Minimum optical phonon frequency, Young's modulus, density of states near the Fermi level and longitudinal speed of sound computed for crystals that contain tantalum

For 10 crystals that contain tantalum I have put together the minimum optical phonon frequency, Young's modulus, density of states near the Fermi level and longitudinal speed of sound below. None of these numbers are measured. They come from PBEsol calculations run in the unnamed code.

| crystal | structure | min. optical phonon at Γ (cm⁻¹) | Young's modulus (GPa) | DOS within 0.2 eV of the Fermi level (states/eV per atom) | longitudinal speed of sound (km/s) |
|---|---|---|---|---|---|
| TaNbMoC3 | I4mm | 135 | 518 | 0.4 | 7.655 |
| Ta2NbVC4 | P4/mmm | 146 | 532 | 0.4 | 7.519 |
| Ta2NbC3 | P-3m1 | 110 | 557 | 0.3 | 7.187 |
| Ta3NbC4 | Cmmm | 91 | 553 | 0.3 | 7.025 |
| TiTaAl4 | Amm2 | 168 | 212 | 0.4 | 6.413 |
| TaVN | P3m1 | 170 | 356 | 0.5 | 6.262 |
| Ta2Si3Ge | Amm2 | 116 | 343 | 0.3 | 6.226 |
| TaAl3Ru2 | P4mm | 116 | 277 | 0.4 | 6.147 |
| Ta2Mo3 | R-3m | 155 | 275 | 0.5 | 5.418 |
| TaNb2 | cubic Laves | 128 | 170 | 0.7 | 4.972 |

Of the crystals in the table, TaVN has the highest minimum optical phonon frequency (170 cm⁻¹) and Ta3NbC4 the lowest minimum optical phonon frequency (91 cm⁻¹). On the whole, the density of states near the Fermi level goes up with the minimum optical phonon frequency: where the minimum optical phonon frequency is higher, the density of states near the Fermi level is mostly higher too. Compare TiTaAl4 with TaNb2: the minimum optical phonon frequency is 168 cm⁻¹ for TiTaAl4 and 128 cm⁻¹ for TaNb2, so TiTaAl4 has the higher minimum optical phonon frequency. Even so, its density of states near the Fermi level of 0.4 states/eV per atom is lower than the 0.7 states/eV per atom of TaNb2.